Comparison of minimum optical phonon frequency, maximum zone-centre phonon frequency without LO shift and lattice parameter a across crystals of space group P-4m2 that contain tellurium

Calculations with MACE-MPA-0 in MACE were carried out for 9 crystals of space group P-4m2 that contain tellurium, and the resulting minimum optical phonon frequency, maximum zone-centre phonon frequency without LO shift and lattice parameter a are tabulated below.

| crystal | min. optical phonon at Γ (cm⁻¹) | max. phonon at Γ, no LO shift (cm⁻¹) | a (Å) |
|---|---|---|---|
| Ca4Te3Se | 24.3 | 210.4 | 5.4916 |
| HfTiTe4 | −44.2 | 154.9 | 4.9570 |
| HgPbTe2 | 22.8 | 97.6 | 4.8856 |
| Hg2TeSe | 20.6 | 128.3 | 4.5904 |
| Cd2TeSe | 35.6 | 147.8 | 4.5473 |
| MgZn2PbTe4 | 17.4 | 251.1 | 4.5224 |
| MgZnTe2 | 51.0 | 250.2 | 4.4828 |
| Mn2TeSe | 57.5 | 188.9 | 4.3665 |
| Zn2TeSe | 54.8 | 178.9 | 4.2370 |

A tendency can be seen in the table: where the lattice parameter a is larger, the minimum optical phonon frequency is usually lower. Exceptions do occur. For Ca4Te3Se, a lattice parameter a of 5.4916 Å is found together with a minimum optical phonon frequency of 24.3 cm⁻¹, and for MgZn2PbTe4, a lattice parameter a of 4.5224 Å together with a minimum optical phonon frequency of 17.4 cm⁻¹. Thus Ca4Te3Se has the larger lattice parameter a, but its minimum optical phonon frequency is higher. Of the crystals listed, Ca4Te3Se has the largest lattice parameter a (5.4916 Å), while Zn2TeSe has the smallest lattice parameter a (4.2370 Å). A sign convention is used for the phonon frequencies in the table: an imaginary frequency is given as a negative number. A structure with such a frequency is not stable in the form shown.